Calculated distance to the site's neighbours and change in volume per atom for point defects in crystals that contain carbon

Calculations with PET-OMAD-S in UPET 0.3.1 give the distance to the site's neighbours and change in volume per atom shown here. The set holds 13 point defects in crystals that contain carbon.

\begin{tabular}{lrrrr}
\hline
crystal & crystal structure & defect & mean distance to neighbours (Å) & change in volume (\%) \\
\hline
Si8GeC7 & Pm & In-doped, cell of 32 atoms & 2.187 & 2.870 \\
Si6GeC5 & P31m & N-doped, cell of 36 atoms & 1.907 & -0.413 \\
ZrTa2C3 & P-3m1 & 8.33\% B & 2.251 & 0.685 \\
Zr4CN3 & Pm-3m & 25\% Pb & 2.349 & 7.835 \\
HfC & zinc blende & In-doped, cell of 32 atoms & 2.277 & 0.432 \\
Nb3C2I & P-3m1 & 16.7\% W & 2.105 & -1.170 \\
ZrC & P6\_3mc & Al-doped, cell of 36 atoms & 2.079 & -1.285 \\
WC & WC type & Ta-doped, cell of 36 atoms & 2.223 & 0.455 \\
ZrSiC2 & P3m1 & Bi-doped, cell of 36 atoms & 2.263 & 3.067 \\
TaMoC2 & P-6m2 & 25\% Nb & 2.264 & -0.007 \\
WSiC2 & P6\_3mc & 25\% Bi & 2.515 & 10.927 \\
Si5SnC6 & P3m1 & Sb-doped, cell of 48 atoms & 2.067 & -0.090 \\
Al3InC3 & P-6m2 & 16.7\% N & 2.053 & -1.949 \\
\hline
\end{tabular}

WSiC2 with 25% Bi has the largest change in volume per atom in the table, at 10.927 %. Al3InC3 with 16.7% N has the smallest change in volume per atom, at −1.949 %. Distance to the site's neighbours and change in volume per atom tend to move together. Where the distance to the site's neighbours is larger, the change in volume per atom is mostly larger. Not every crystal fits. TaMoC2 with 25% Nb has a larger distance to the site's neighbours than In-doped Si8GeC7 (2.264 Å against 2.187 Å), but a smaller change in volume per atom (−0.007 % against 2.870 %).